Calculated maximum zone-centre phonon frequency without LO shift and mean nearest-neighbour distance for crystals that contain oxygen

The table below lists maximum zone-centre phonon frequency without LO shift and mean nearest-neighbour distance for 10 crystals that contain oxygen, calculated with SevenNet-0 in SevenNet 0.13.0. The mean atomic mass is fixed by the formula and is not an output of the calculations.

| crystal | structure | max. phonon at Γ, no LO shift (cm⁻¹) | mean nearest-neighbour distance (Å) | mean atomic mass (u) |
|---|---|---|---|---|
| InAgO | half-Heusler | 129.89 | 2.516 | 79.56 |
| Sn2NO | R-3m | 215.94 | 2.489 | 66.86 |
| Sc2CO | P-6m2 | 509.99 | 2.223 | 29.48 |
| La2ZrPbO6 | R32 | 667.03 | 2.196 | 67.22 |
| GeSnO3 | cubic perovskite | 784.65 | 2.196 | 47.87 |
| CoO | rock salt | 182.66 | 2.143 | 37.47 |
| NaCa2LaTi4O12 | P-42m | 785.27 | 2.068 | 31.28 |
| Nb3VO8 | P2/m | 658.56 | 1.992 | 38.14 |
| WSnO5 | I4mm | 987.85 | 1.888 | 54.65 |
| SiO2 | P4_12_12 | 1167.54 | 1.624 | 20.03 |

Of all entries, SiO2 shows the highest maximum zone-centre phonon frequency without LO shift (1167.54 cm⁻¹) and InAgO the lowest (129.89 cm⁻¹). In most pairs of crystals, the one with the higher maximum zone-centre phonon frequency without LO shift has the smaller mean nearest-neighbour distance. Sc2CO and CoO go against this tendency. Sc2CO has the higher maximum zone-centre phonon frequency without LO shift (509.99 cm⁻¹ against 182.66 cm⁻¹), yet its mean nearest-neighbour distance is larger (2.223 Å against 2.143 Å). A further exception is GeSnO3 compared with Nb3VO8. Although GeSnO3 has a higher maximum zone-centre phonon frequency without LO shift (784.65 cm⁻¹ versus 658.56 cm⁻¹), its mean nearest-neighbour distance of 2.196 Å is larger than the 1.992 Å found for Nb3VO8.